The table below lists the mean nearest-neighbour distance and density of 13 crystals that contain oxygen, calculated with PET-OMat-S in UPET 0.3.1. No calculation is needed for the mean atomic mass, which is fixed by the formula of each crystal.

```
crystal    structure  mean nearest-neighbour distance (Å)  density (g/cm³)  mean atomic mass (u)
Ho2SeO2        P-3m1                                2.413             8.49                    88
ZrHfO4        P4/mmm                                2.202             8.38                    56
WTeO6           P2/m                                1.924             5.54                    51
AlRuSb2O6       C2/m                                1.957             6.38                    47
CrInO3          Pnma                                2.051             6.46                    43
ScVSn2O6      P4/mmm                                2.096             5.58                    43
La2Si2O7      P2_1/m                                1.771             4.45                    41
TiSnO4         I-4m2                                2.006             4.88                    38
LiIO3           P6_3                                1.886             4.35                    36
NaZr2FeO6       Amm2                                2.020             4.12                    36
ZrTiO4        P4/nbm                                1.933             5.21                    34
MgZn2O3         C2/m                                2.141             5.60                    34
KAlSiO4         P31c                                1.846             2.51                    23
```

A larger mean nearest-neighbour distance mostly goes together with a higher density in this table. Exceptions exist, such as NaZr2FeO6 compared with WTeO6. The mean nearest-neighbour distance of NaZr2FeO6 (2.020 Å) is larger than that of WTeO6 (1.924 Å), but its density (4.12 g/cm³) is lower than 5.54 g/cm³. The smallest mean nearest-neighbour distance is obtained for La2Si2O7 (1.771 Å) and the largest mean nearest-neighbour distance for Ho2SeO2 (2.413 Å).